This table gives the substitution energy and maximum gap near the Fermi level of 6 titanium-doped crystals as calculated with LDA in VASP 6.6.1.

| crystal | crystal structure | defect | substitution energy (eV) | max. gap near the Fermi level (eV) |
|---|---|---|---|---|
| AlGaBi2O6 | R3 | Ti-doped, cell of 40 atoms | -2.5 | 2.66 |
| Sc2AlInN4 | P2/m | Ti-doped, −0.5% biaxial strain in the (001) plane, cell of 32 atoms | 0.8 | 1.15 |
| ScNbCo2Sb2 | R3m | Ti-doped, cell of 24 atoms | 1.1 | 0.99 |
| Sc3In2N5 | Immm | Ti-doped, cell of 30 atoms | 1.2 | 0.80 |
| NaNbO3 | R3c | Ti-doped, cell of 40 atoms | 1.6 | 2.35 |
| LuScO3 | P3m1 | Ti-doped, cell of 30 atoms | 2.4 | 3.17 |

For this set of crystals, knowing the maximum gap near the Fermi level says little about the substitution energy. Of all crystals in the table, Ti-doped LuScO3 has the highest substitution energy, at 2.4 eV, and Ti-doped AlGaBi2O6 the lowest, at -2.5 eV. The defect energies are given for neutral defects, with atoms exchanged with the pure elements.